Films with (010) faces: electron affinity, ionisation energy and band gap

For 7 films with (010) faces, the electron affinity, ionisation energy and band gap given below were obtained from MS2 calculations carried out in GPAW 26.7.0. Prior to these calculations, all structures were relaxed with PBE.

| crystal | crystal structure | film | electron affinity (eV) | ionisation energy (eV) | band gap (eV) |
|---|---|---|---|---|---|
| Ga4As3P(010) | Cm | 6.0 Å | 4.824 | 5.3 | 0.482 |
| AlGaInP3(010) | Cm | 6.0 Å | 4.842 | 5.7 | 0.852 |
| AlGa2P3(010) | Imm2 | 17.5 Å | 4.379 | 5.8 | 1.403 |
| AlGa3As2P2(010) | Cm | 8.0 Å | 4.086 | 5.5 | 1.420 |
| Al2GaAs2P(010) | Cm | 8.0 Å | 4.156 | 5.6 | 1.493 |
| Si2TeC2O7(010) | – | 8 Å, Te at the surface | 3.628 | 5.5 | 1.908 |
| SiCO4(010) | – | 8 Å, O at the surface | 2.565 | 8.7 | 6.167 |

Among these crystals, AlGaInP3(010) has the largest electron affinity (4.842 eV) and SiCO4(010) the smallest electron affinity (2.565 eV). Band gap and electron affinity are negatively correlated in this set: crystals whose band gap is larger mostly have a smaller electron affinity.

Compared with Ga4As3P(010), AlGaInP3(010) combines a larger band gap (0.852 eV versus 0.482 eV) with a larger electron affinity (4.842 eV versus 4.824 eV), contrary to the tendency stated above. Averaged over the 4 crystals that contain aluminium, the electron affinity is 4.366 eV. For the remaining crystals the mean is 3.672 eV.